Each row gives the longitudinal speed of sound, density, shear modulus and elastic constant C13 of one of 9 crystals of two elements, as calculated with SevenNet-l3i5 in SevenNet.

```
crystal,structure,longitudinal speed of sound (km/s),density (g/cm³),shear modulus (GPa),C13 (GPa)
Nb2W3,R-3m,4.7,14.6,56.71,212.11
Co2Cu3,R-3m,5.3,8.9,47.96,126.27
CuRh,WC type,5.2,10.4,61.00,127.71
AgMo,WC type,4.7,10.2,35.26,94.35
SiO2,P3_221,5.9,2.5,40.75,8.17
Zr3C2,R-3c,6.7,6.3,73.17,140.93
La2O3,P-4m2,5.1,5.8,36.96,60.70
FeCu3,P4/mmm,5.4,8.6,46.83,153.47
V2C,CdI2 type,7.3,5.7,75.39,157.06
```

Elastic constant C13 ranges from 8.17 GPa for SiO2 to 212.11 GPa for Nb2W3. On the whole, sorting by shear modulus also sorts by elastic constant C13, with some departures. Compare CuRh with FeCu3: shear modulus 61.00 GPa against 46.83 GPa, elastic constant C13 127.71 GPa against 153.47 GPa. The shear modulus of CuRh is higher, yet its elastic constant C13 is lower.